**Computed mean nearest-neighbour distance and formation energy in crystals of space group P-43m**

Here you find 11 crystals of space group P-43m with their mean nearest-neighbour distance and formation energy, all calculated with PET-OMat-S using UPET 0.3.1.

| crystal | mean nearest-neighbour distance (Å) | formation energy (eV/atom) |
|---|---|---|
| Na3LiCl4 | 2.528 | -1.9026 |
| ZnHg3S4 | 2.459 | -0.2858 |
| Mg3HgTe4 | 2.828 | -0.6946 |
| Ga4As3P | 2.441 | -0.3474 |
| Si5Ge3 | 2.396 | 0.0213 |
| Mn3CdTe4 | 2.772 | -0.1888 |
| Al3GaP4 | 2.384 | -0.5760 |
| Al4AsP3 | 2.401 | -0.5870 |
| Na3YZnSe4 | 2.718 | -0.9783 |
| Na3Li4AgSe4 | 2.770 | -0.9960 |
| MgHg3Te4 | 2.850 | -0.3303 |

Formation energy does not follow mean nearest-neighbour distance here in any way I can make out. The largest mean nearest-neighbour distance in the table belongs to MgHg3Te4 (2.850 Å), the smallest to Al3GaP4 (2.384 Å).